Calculated distance to the site's neighbours and gap between filled and empty levels of germanium-doped crystals

Here you find 11 germanium-doped crystals with their distance to the site's neighbours and gap between filled and empty levels, each calculated with GFN1-xTB in tblite.

| crystal | crystal structure | defect | mean distance to neighbours (Å) | gap between filled and empty levels (eV) |
|---|---|---|---|---|
| BAs | zinc blende | Ge-doped, cell of 32 atoms | 2.07 | 0.000 |
| Si3SnC4 | P3m1 | Ge-doped, cell of 32 atoms | 2.00 | 2.102 |
| C | – | Ge-doped, sheet, cell of 32 atoms | 1.92 | 0.417 |
| B3As2P | Imm2 | Ge-doped, cell of 30 atoms | 2.06 | 0.000 |
| BP | Imm2 | Ge-doped, −1.2% biaxial strain in the (110) plane, cell of 32 atoms | 2.04 | 0.000 |
| Si5SnN8 | Pm | Ge-doped, cell of 28 atoms | 1.93 | 1.652 |
| SiC7 | P-42m | Ge-doped, −1% biaxial strain in the (001) plane, cell of 32 atoms | 1.82 | 4.536 |
| GaB5As6 | Cm | Ge-doped, cell of 36 atoms | 2.07 | 0.000 |
| Si5SnC6 | Cm | Ge-doped, cell of 36 atoms | 2.03 | 2.595 |
| Si | P6_3/mmc | Ge-doped, −1.5% biaxial strain in the (0001) plane, cell of 36 atoms | 2.45 | 0.054 |
| Si4SnC5 | Cm | Ge-doped, cell of 30 atoms | 2.00 | 1.853 |

The gap between filled and empty levels and the distance to the site's neighbours mostly move in opposite directions: where the gap between filled and empty levels is larger, the distance to the site's neighbours is usually smaller. Ge-doped Si5SnC6 and Ge-doped C go against the tendency. The gap between filled and empty levels of Ge-doped Si5SnC6 is larger (2.595 eV, compared with 0.417 eV), and still its distance to the site's neighbours is larger: 2.03 Å compared with 1.92 Å. The trend also fails for Ge-doped Si and Ge-doped B3As2P. Here Ge-doped Si reaches a larger gap between filled and empty levels than Ge-doped B3As2P does (0.054 eV and 0.000 eV), while the distance to the site's neighbours of Ge-doped Si is larger than that of Ge-doped B3As2P (2.45 Å and 2.06 Å).